**Computed formation energy, volume per atom and density in crystals that contain nitrogen**

For 10 crystals that contain nitrogen, the formation energy, volume per atom and density were calculated with PBEsol in VASP 6.6.1, and the results are collected in the table. Mean atomic masses are given for reference. They follow from the chemical formulas and are not results of the calculations.

```
crystal     structure  formation energy (eV/atom)  mean atomic mass (u)  volume per atom (Å³)  density (g/cm³)
Zr2Hf3TiN6       P2/m                      -1.955                    71                  11.2            10.49
Hf4CN3           R-3m                      -1.773                    96                  11.6            13.79
Ti3N2            R-3c                      -1.662                    34                  10.9             5.22
Zr4NbCrN6       P-3m1                      -1.597                    49                  11.0             7.49
Ti2NbMoN4        P2/m                      -1.387                    43                   9.7             7.27
MgTiAl2N4       P-6m2                      -1.204                    23                  10.8             3.50
InB5N6             Cm                      -0.814                    21                   7.8             4.48
WMo5N6           C2/m                      -0.598                    62                   9.8            10.53
Ga2Ni2N        P4/mmm                       0.263                    54                  12.2             7.38
AgHg2N         P4/mmm                       0.833                   131                  24.3             8.94
```

There is a tendency for a larger volume per atom to go with a higher mean atomic mass. The trend does not hold everywhere. Compared with WMo5N6, Ti3N2 has a larger volume per atom (10.9 Å³ against 9.8 Å³), but its mean atomic mass is lower (34 u against 62 u). MgTiAl2N4 and Ti2NbMoN4 also go against the trend. MgTiAl2N4 has the larger volume per atom of the two, 10.8 Å³ against 9.7 Å³, and still its mean atomic mass is lower, with 23 u for MgTiAl2N4 and 43 u for Ti2NbMoN4. The volume per atom ranges from 7.8 Å³ for InB5N6 to 24.3 Å³ for AgHg2N.